# Computed maximum shift of a host atom, outward shift of the neighbours and defect formation energy for point defects in crystals that contain silicon

This memo covers 10 point defects in crystals that contain silicon. Their maximum shift of a host atom, outward shift of the neighbours and defect formation energy come from PET-OMat-S calculations run in UPET 0.3.1 and are given in the table that follows.

| crystal | crystal structure | defect | max. shift of a host atom (Å) | mean outward shift of neighbours (Å) | defect formation energy (eV) |
|---|---|---|---|---|---|
| Si13Ge3 | R3m | Si vacancy (site 3 of 5), cell of 31 atoms | 0.876 | 0.2 | 2.99 |
| SiGeSn2O8 | P2 | Ge-on-Si antisite, cell of 48 atoms | 0.103 | 0.1 | 2.81 |
| HfTi7Si8 | Pm | Si vacancy (site 7 of 8), cell of 31 atoms | 0.168 | 0.0 | 2.32 |
| MnNi2Si | Heusler | Mn-on-Si antisite, cell of 32 atoms | 0.056 | 0.1 | 1.75 |
| Co4Si3Ge | R3 | Co vacancy (next to 6 Co, 1 Ge and 6 Si), cell of 31 atoms | 0.137 | 0.0 | 1.39 |
| Pt4Si3Ge3 | P-6m2 | Ge vacancy (6-fold site), cell of 29 atoms | 0.089 | 0.1 | 1.23 |
| W3MoSi7Ge | Pmm2 | Ge-on-Si antisite (site 1 of 5), cell of 24 atoms | 0.028 | 0.0 | 0.74 |
| SiO2 | C222_1 | O vacancy (site 2 of 3), cell of 35 atoms | 0.902 | -0.5 | 0.63 |
| Si8Ge7Sn | R3m | Si vacancy (site 2 of 8), cell of 47 atoms | 0.426 | -0.4 | 0.57 |
| Si3Ge3N8 | Cc | Si-on-Ge antisite (site 1 of 3), cell of 28 atoms | 0.102 | -0.1 | -2.42 |

The table shows a positive tendency between outward shift of the neighbours and defect formation energy. A larger outward shift of the neighbours mostly comes with a higher defect formation energy. A counterexample: the Ge vacancy in Pt4Si3Ge3 (outward shift of the neighbours 0.1 Å, defect formation energy 1.23 eV) and the Si vacancy in HfTi7Si8 (outward shift of the neighbours 0.0 Å, defect formation energy 2.32 eV). The outward shift of the neighbours of the Ge vacancy in Pt4Si3Ge3 is larger, yet its defect formation energy is lower.

The Si-on-Ge antisite in Si3Ge3N8 and the O vacancy in SiO2 are a further exception. The outward shift of the neighbours is larger for the Si-on-Ge antisite in Si3Ge3N8 (-0.1 Å) than for the O vacancy in SiO2 (-0.5 Å), but the defect formation energy does not follow, since -2.42 eV for the Si-on-Ge antisite in Si3Ge3N8 is lower than 0.63 eV for the O vacancy in SiO2. Of the crystals listed, the Si vacancy in Si13Ge3 has the largest outward shift of the neighbours (0.2 Å) and the O vacancy in SiO2 has the smallest outward shift of the neighbours (-0.5 Å). The pure elements serve as the source and sink for exchanged atoms, and all defects are neutral.